**Crystals that contain aluminium and their Poisson's ratio, longitudinal speed of sound, Young's modulus and bulk modulus**

For 14 crystals that contain aluminium, the Poisson's ratio, longitudinal speed of sound, Young's modulus and bulk modulus given below were obtained from MACE-MPA-0 calculations carried out in MACE 0.3.16.

| crystal | structure | Poisson's ratio | longitudinal speed of sound (km/s) | Young's modulus (GPa) | bulk modulus (GPa) |
|---|---|---|---|---|---|
| AlSb | NiAs type | 0.36 | 3.7 | 44.38 | 51.23 |
| Al2In2Sb2PN | P3m1 | 0.34 | 4.3 | 56.91 | 59.72 |
| Sc2AlInSe6 | R3 | 0.33 | 4.3 | 61.10 | 60.56 |
| Al2In3As5 | Imm2 | 0.32 | 4.5 | 66.95 | 61.35 |
| Al3GaPt2 | Pn-3m | 0.37 | 4.2 | 83.89 | 111.13 |
| AlGa4As5 | Cm | 0.29 | 4.9 | 87.01 | 68.46 |
| Al4AsP3 | I-42m | 0.30 | 7.5 | 112.49 | 94.63 |
| AlP | zinc blende | 0.30 | 8.2 | 115.34 | 95.92 |
| Al4CoPd4 | Cm | 0.34 | 5.1 | 132.05 | 134.75 |
| Al2CoNi3 | P4mm | 0.33 | 5.8 | 157.88 | 156.55 |
| AlFe2BiO6 | R3 | 0.33 | 6.1 | 160.60 | 155.38 |
| Y3AlO6 | R3 | 0.30 | 7.0 | 177.94 | 150.54 |
| AlFe | CsCl type | 0.23 | 6.6 | 223.00 | 139.99 |
| Mn6AlGaC2 | Fm-3m | 0.26 | 6.7 | 239.81 | 163.82 |

Bulk modulus and Young's modulus are positively correlated in this set: crystals whose bulk modulus is higher mostly have a higher Young's modulus. The trend does not hold for Al2CoNi3 and AlFe. Although the bulk modulus of Al2CoNi3, 156.55 GPa, is higher than that of AlFe, 139.99 GPa, the Young's modulus of Al2CoNi3 (157.88 GPa) is lower than that of AlFe (223.00 GPa).

Likewise, Al3GaPt2 combines a higher bulk modulus than Al4AsP3 (111.13 GPa versus 94.63 GPa) with a lower Young's modulus (83.89 GPa versus 112.49 GPa). The Young's modulus ranges from 44.38 GPa for AlSb to 239.81 GPa for Mn6AlGaC2.